Below are the volume per atom, band gap and formation energy of 6 crystals of space group Cmcm that contain nitrogen. All values come from WC calculations run in SIESTA. Usually, WC gives band gaps that are smaller than those measured.

```
crystal  volume per atom (Å³)  band gap (eV)  formation energy (eV/atom)
Ca2InN                   21.4           0.00                      -0.959
VPb3N3                   18.3           0.00                      -0.004
Ca2AuN                   19.1           0.00                      -1.004
Mg3VN3                   12.0           0.54                      -1.129
Ca3VN3                   15.5           0.56                      -1.430
Ta3N5                    12.7           1.13                      -1.418
```

Among these crystals, Ca2InN has the largest volume per atom (21.4 Å³) and Mg3VN3 the smallest (12.0 Å³). Crystals with a larger volume per atom mostly have a smaller band gap, though not in every case. For Ca3VN3 and Mg3VN3, things go the other way: Ca3VN3 leads in volume per atom with 15.5 Å³ against 12.0 Å³, but its band gap is larger, at 0.56 eV compared with 0.54 eV. For the rest of the table the mean volume per atom is 14.3 Å³, whereas the 3 crystals that contain calcium average 18.7 Å³.